## Mean nearest-neighbour distance, minimum direct gap and density for a set of crystals of space group Pmmm

The table lists the mean nearest-neighbour distance, minimum direct gap and density of 9 crystals of space group Pmmm, calculated with PBEsol in VASP.

```
crystal    mean nearest-neighbour distance (Å)  minimum direct gap (eV)  density (g/cm³)
SnSiO4                                    1.88                      1.7            5.750
ZrSi2PbO8                                 1.90                      0.4            6.169
W3MoO12                                   1.90                      0.3            6.332
Zr2HfSiO8                                 1.97                      1.6            6.206
NaZnHF2                                   2.02                      4.1            3.846
Al3InN4                                   2.05                      3.1            5.515
YAl2GaN4                                  2.11                      2.0            5.398
Hf3TiO8                                   2.12                      1.7            9.645
Zr3TiO8                                   2.13                      1.8            5.966
```

Crystals with a higher density mostly have a smaller minimum direct gap. An exception: Hf3TiO8, with a higher density than ZrSi2PbO8 (9.645 g/cm³ against 6.169 g/cm³), has a minimum direct gap of 1.7 eV, which is larger than the 0.4 eV of ZrSi2PbO8.

Averaged over the 6 crystals that contain oxygen, the density is 6.678 g/cm³. Averaged over the others, it is 4.920 g/cm³. The density ranges from 3.846 g/cm³ for NaZnHF2 to 9.645 g/cm³ for Hf3TiO8.

The calculations leave open whether each of these crystals can be made. Some have so far only been described on paper.